For this entry we calculated the transverse speed of sound and bulk modulus of 7 crystals that contain lutetium, using MACE-MPA-0 as implemented in MACE.

```
crystal          transverse speed of sound (km/s)  bulk modulus (GPa)
LuGaO3 (R3)                                  2.82              135.36
LuTaO4 (C2)                                  2.56              141.59
LuYSi2O7 (C2)                                3.57              141.70
GdLuO3 (P3m1)                                1.98              152.01
LuYO3 (C2/m)                                 2.55              153.18
LuAl2InO6 (R3)                               3.57              155.14
LuYAl2O6 (Imm2)                              3.52              178.78
```

The highest bulk modulus belongs to LuYAl2O6, with 178.78 GPa, and the lowest bulk modulus to LuGaO3, with 135.36 GPa. We see no clear connection between the bulk modulus and the transverse speed of sound in these crystals.

For LuTaO4 the bulk modulus is 141.59 GPa and the transverse speed of sound is 2.56 km/s. For LuYSi2O7 the bulk modulus is almost the same, 141.70 GPa, but the transverse speed of sound is 3.57 km/s. The mean bulk modulus is 157.89 GPa among the 3 crystals that contain yttrium and 146.03 GPa among the rest.